Effective electron mass, lattice parameter b, mean nearest-neighbour distance and band gap of crystals of space group Pm that contain tellurium

The effective electron mass, lattice parameter b, mean nearest-neighbour distance and band gap shown here were calculated for 7 crystals of space group Pm that contain tellurium with the unnamed code at the r2SCAN level.

```json
[
  {"crystal": "MgZnCd2Te4", "electron mass (mₑ)": 0.1, "b (Å)": 4.53, "mean nearest-neighbour distance (Å)": 2.735, "band gap (eV)": 1.58},
  {"crystal": "Mg2ZnCdTe4", "electron mass (mₑ)": 0.2, "b (Å)": 4.51, "mean nearest-neighbour distance (Å)": 2.731, "band gap (eV)": 2.03},
  {"crystal": "MnPb3Te2Se2", "electron mass (mₑ)": 0.2, "b (Å)": 4.46, "mean nearest-neighbour distance (Å)": 2.863, "band gap (eV)": 0.76},
  {"crystal": "Mg2Hg2TeSe2S", "electron mass (mₑ)": 0.1, "b (Å)": 4.34, "mean nearest-neighbour distance (Å)": 2.584, "band gap (eV)": 0.43},
  {"crystal": "Mg4TeS3", "electron mass (mₑ)": 0.3, "b (Å)": 4.17, "mean nearest-neighbour distance (Å)": 2.494, "band gap (eV)": 2.67},
  {"crystal": "Li2YSbTeSe3", "electron mass (mₑ)": 0.3, "b (Å)": 4.13, "mean nearest-neighbour distance (Å)": 2.772, "band gap (eV)": 1.26},
  {"crystal": "Fe2TeSe3", "electron mass (mₑ)": 1.9, "b (Å)": 3.67, "mean nearest-neighbour distance (Å)": 2.396, "band gap (eV)": 0.49}
]
```

The largest lattice parameter b belongs to MgZnCd2Te4 with 4.53 Å, the smallest lattice parameter b to Fe2TeSe3 with 3.67 Å. Effective electron mass and lattice parameter b mostly change in opposite directions, with larger effective electron masses going along with smaller lattice parameters b. Compare Mg2ZnCdTe4 and Mg2Hg2TeSe2S. With 0.2 mₑ, the effective electron mass of Mg2ZnCdTe4 is larger than the 0.1 mₑ of Mg2Hg2TeSe2S, yet its lattice parameter b, 4.51 Å, is larger than 4.34 Å. The mean lattice parameter b is 4.39 Å among the 4 crystals that contain magnesium and 4.09 Å among the others.